Calculated values of the surface energy and mean nearest-neighbour distance are reported here for 9 films with (010) faces that contain germanium. All calculations were carried out in SevenNet at the SevenNet-l3i5 level.

```
crystal          crystal structure    film  surface energy (J/m²)  mean nearest-neighbour distance (Å)
NiPtGe2(010)                P2_1/m   5.5 Å                    1.0                                2.388
Ni2Ge(010)                    Pnma   7.6 Å                    1.4                                2.369
Zr2ZnNiGe2(010)               Immm   5.7 Å                    1.6                                2.585
HfGeN2O(010)                    Cc  12.5 Å                    1.2                                1.821
Ge2TeS(010)                     Cm  12.1 Å                    0.2                                2.494
Co4SiGe(010)                P2_1/m   7.4 Å                    1.9                                2.331
WMoSi3Ge(010)                 Amm2   4.6 Å                    1.2                                2.609
NiPtSiGe(010)               P2_1/m   3.5 Å                    0.8                                2.295
TiGeO4(010)                   Cmmm  13.0 Å                    0.7                                1.882
```

The surface energy ranges from 0.2 J/m² for Ge2TeS(010) to 1.9 J/m² for Co4SiGe(010). In this set, the mean nearest-neighbour distance and the surface energy appear to be unrelated.